Listed here are 12 crystals that contain silicon together with their minimum optical phonon frequency and volume per atom. The values were computed with PBEsol in VASP.

| crystal | structure | min. optical phonon at Γ (cm⁻¹) | volume per atom (Å³) |
|---|---|---|---|
| WSi2 | I4/mmm | 262.4 | 13.380 |
| CoSi | P2_13 | 203.2 | 10.548 |
| SiGeO4 | I4_1md | 185.1 | 8.634 |
| SiGe3O8 | C2/m | 167.8 | 9.015 |
| ZnSiO3 | R-3 | 142.9 | 9.034 |
| TiTaSi | half-Heusler | 140.9 | 18.749 |
| Si3C | R3m | 132.4 | 14.146 |
| NiRuSiGe | P4mm | 114.3 | 12.397 |
| TiSi3C4 | R3m | 107.7 | 10.959 |
| Si7Ge | Pmm2 | 105.5 | 20.357 |
| Si5Ge3 | P-4m2 | 91.2 | 20.939 |
| NaSi2 | P4_132 | 63.6 | 21.497 |

The volume per atom ranges from 8.634 Å³ for SiGeO4 to 21.497 Å³ for NaSi2. As a tendency, the crystals whose minimum optical phonon frequency is higher show a smaller volume per atom. Against the tendency, WSi2 shows a higher minimum optical phonon frequency than ZnSiO3 (262.4 cm⁻¹ against 142.9 cm⁻¹) together with a larger volume per atom (13.380 Å³ against 9.034 Å³).